The defect formation energy, maximum shift of a host atom and outward shift of the neighbours of point defects in crystals that contain nitrogen

We calculated the defect formation energy, maximum shift of a host atom and outward shift of the neighbours for 9 point defects in crystals that contain nitrogen with PET-OMat-S in UPET, and the results are listed below.

```
crystal    crystal structure                                              defect  defect formation energy (eV)  max. shift of a host atom (Å)  mean outward shift of neighbours (Å)
Al2In2P3N               P3m1  In vacancy (next to 3 N and 1 P), cell of 31 atoms                         4.407                           0.43                                   0.3
CrMo3C2N2              P-6m2                         C vacancy, cell of 31 atoms                         1.484                           0.06                                   0.0
Sc2InN3                 Immm                        In vacancy, cell of 29 atoms                         4.189                           0.11                                   0.1
HfSi2N4                  R3m          Si vacancy (3-fold site), cell of 27 atoms                         5.129                           1.10                                   0.4
Ti5C2N3                 C2/m          Ti vacancy (site 1 of 3), cell of 29 atoms                         4.727                           0.08                                   0.1
GaAlN2                  P3m1   Ga-on-Al antisite (site 2 of 3), cell of 48 atoms                         1.878                           0.06                                   0.1
Mn2HN                   R-3m                         H vacancy, cell of 27 atoms                         0.143                           0.02                                   0.0
HfTiNb2N4               Pmm2                        Ti vacancy, cell of 31 atoms                         3.636                           0.10                                   0.1
TiW2CN2                P-6m2                  W-on-Ti antisite, cell of 24 atoms                         2.667                           0.03                                   0.0
```

Crystals with a larger maximum shift of a host atom mostly have a larger outward shift of the neighbours as well. The maximum shift of a host atom runs from 0.02 Å for the H vacancy in Mn2HN up to 1.10 Å for the Si vacancy in HfSi2N4.